For 17 indium vacancies, we calculated the defect formation energy, maximum shift of a host atom and outward shift of the neighbours with PBE, using Quantum ESPRESSO, and the results are collected in the table below.

```
crystal     crystal structure                                                defect  defect formation energy (eV)  max. shift of a host atom (Å)  mean outward shift of neighbours (Å)
Ga2In2AsP3                R3m   In vacancy (next to 1 As and 3 P), cell of 31 atoms                          3.12                           0.38                                 -0.28
In2SbAs                  P3m1  In vacancy (next to 1 As and 3 Sb), cell of 35 atoms                          1.96                           0.52                                 -0.48
ScInN2                   Amm2            In vacancy (site 2 of 3), cell of 23 atoms                          4.14                           0.18                                  0.10
GaIn3As4                P-43m                          In vacancy, cell of 31 atoms                          3.21                           0.34                                 -0.32
BaIn4Si3               P4/mmm                          In vacancy, cell of 31 atoms                          0.28                           0.15                                  0.06
AlInO3                    R3c                          In vacancy, cell of 39 atoms                          7.68                           0.20                                  0.14
AlIn3O6                    R3            In vacancy (site 2 of 3), cell of 39 atoms                          7.38                           0.34                                  0.15
GaInP2                  P-4m2                          In vacancy, cell of 31 atoms                          3.91                           0.29                                 -0.22
AlIn5P6                 P-4m2            In vacancy (site 3 of 3), cell of 23 atoms                          4.20                           0.11                                 -0.11
AlGaIn2As4              P-42m                          In vacancy, cell of 31 atoms                          3.19                           0.34                                 -0.28
In2CS                     R3m            In vacancy (4-fold site), cell of 27 atoms                          2.32                           0.39                                  0.39
In2CO                    P3m1    In vacancy (next to 3 C and 1 O), cell of 35 atoms                          4.28                           0.22                                  0.17
YScInN3                  Pmmm            In vacancy (site 2 of 2), cell of 23 atoms                          4.98                           0.12                                  0.09
GaIn2BiO6                  R3            In vacancy (site 1 of 2), cell of 29 atoms                          5.30                           0.59                                  0.19
InAgO2                   R-3m                          In vacancy, cell of 27 atoms                          6.90                           0.28                                  0.27
GaIn3O6                    R3            In vacancy (site 1 of 3), cell of 39 atoms                          8.12                           0.22                                  0.16
In5Bi                    R-3m           In vacancy (10-fold site), cell of 23 atoms                          0.53                           0.21                                 -0.05
```

The data give no clear sign that the defect formation energy depends on the maximum shift of a host atom in this set. Of all the entries, the In vacancy in GaIn2BiO6 reaches the largest maximum shift of a host atom, 0.59 Å, whereas the In vacancy in AlIn5P6 shows the smallest, 0.11 Å. For the 4 crystals that contain arsenic, the mean maximum shift of a host atom comes to 0.40 Å, against 0.25 Å for all others.

Each defect is taken as neutral, and its energy refers to exchange of atoms with the pure elements.